Using MACE with MACE-MPA-0, the bulk modulus, volume per atom and elastic constant C44 were calculated for 17 crystals of space group P3m1 that contain carbon, and the table below presents them side by side.

```
crystal	bulk modulus (GPa)	volume per atom (Å³)	C44 (GPa)
PtSiSnC	104.60	16.861	12.9
V3Ge2Sn2C3	93.36	16.463	18.8
Al2CS	106.32	15.656	34.5
SiPbC2	158.79	14.541	34.9
ZnSiCS	110.68	14.535	38.2
Ge2SnC3	137.31	13.985	53.4
Ta3Nb4VC4	262.70	13.643	83.5
HfSiC2	164.00	13.205	1.4
NbWC	244.40	13.141	43.9
ZrHfCN	241.07	12.445	99.9
TiMoC	269.10	12.315	40.0
Si7GeSnC7	160.50	12.210	68.1
Si5PbC6	204.51	11.794	96.5
Mo2Si3C5	171.40	11.423	71.5
HfNbWC3	333.58	11.336	207.2
Ta2NbVC2N2	289.13	10.782	45.8
HfCr5CN5	251.71	8.940	130.1
```

Of all the crystals in the table, HfNbWC3 has the highest elastic constant C44, at 207.2 GPa, whereas HfSiC2 has the lowest elastic constant C44, at 1.4 GPa. On the whole, the volume per atom and the elastic constant C44 move in opposite directions: where the volume per atom is larger, the elastic constant C44 is mostly lower, with some exceptions. A counterexample is provided by ZrHfCN, whose volume per atom of 12.445 Å³ is larger than the 10.782 Å³ of Ta2NbVC2N2, while its elastic constant C44 (99.9 GPa) is nevertheless higher than the 45.8 GPa of Ta2NbVC2N2.